Table of mean nearest-neighbour distance, formation energy, density of states near the Fermi level and density for crystals of space group Fmmm

The data cover 7 crystals of space group Fmmm. Their mean nearest-neighbour distance, formation energy, density of states near the Fermi level and density were computed in SIESTA at the WC level.

```
crystal,mean nearest-neighbour distance (Å),formation energy (eV/atom),DOS within 0.2 eV of the Fermi level (states/eV per atom),density (g/cm³)
Rb2Cu3S4,2.535,-0.541,0.904,3.898
TiMo4,2.702,-0.062,0.805,9.230
NbReB,2.377,-0.442,0.665,12.976
TaReB,2.379,-0.453,0.594,16.919
NbMo4,2.714,-0.050,0.534,9.970
TaMo4,2.713,-0.061,0.519,11.809
TiReB,2.334,-0.674,0.409,11.692
```

The largest value of the mean nearest-neighbour distance is 2.714 Å, for NbMo4. The smallest is 2.334 Å, for TiReB. In most cases, the crystal with the larger mean nearest-neighbour distance also has the higher formation energy. Some pairs break this pattern. Against the trend, the formation energy of Rb2Cu3S4 is lower than that of NbReB, at -0.541 eV/atom against -0.442 eV/atom. This holds although the mean nearest-neighbour distance of Rb2Cu3S4 is larger, at 2.535 Å against 2.377 Å.